The table below lists the maximum zone-centre phonon frequency without LO shift and minimum optical phonon frequency of 13 crystals that contain oxygen, calculated with SevenNet-l3i5 in SevenNet 0.13.0.

| crystal | structure | max. phonon at Γ, no LO shift (cm⁻¹) | min. optical phonon at Γ (cm⁻¹) |
|---|---|---|---|
| SiPb2O4 | I4/mmm | 641.86 | −109 |
| SnPbSO2 | Amm2 | 541.52 | −144 |
| NbBiO4 | P-4m2 | 572.90 | −160 |
| Ce2CuO4 | I4/mmm | 466.25 | 95 |
| SrLa2TiO6 | R32 | 709.44 | −239 |
| SrTiAl2O6 | I-42m | 801.26 | −266 |
| LaNbPb2O6 | Fm-3m | 776.02 | −207 |
| BaLiScTeO6 | F-43m | 717.09 | −304 |
| Sc3CuO | Pm-3m | 391.06 | 58 |
| Mg2ZnCdO4 | P4/mmm | 532.76 | 99 |
| YTaO4 | P4/nbm | 766.65 | 38 |
| Sr2HfSi2O8 | P4bm | 1018.25 | −50 |
| RbZnCO3F | P-6m2 | 1437.30 | −316 |

On the whole, the maximum zone-centre phonon frequency without LO shift runs against the minimum optical phonon frequency: where the minimum optical phonon frequency is higher, the maximum zone-centre phonon frequency without LO shift is usually lower. This does not hold for Sr2HfSi2O8 and SrLa2TiO6. Although the minimum optical phonon frequency of Sr2HfSi2O8 is higher (−50 cm⁻¹ compared with −239 cm⁻¹), its maximum zone-centre phonon frequency without LO shift is higher (1018.25 cm⁻¹ compared with 709.44 cm⁻¹). Please keep in mind that imaginary phonon frequencies are listed here as negative numbers. Where such a value appears, the structure is not stable in this form.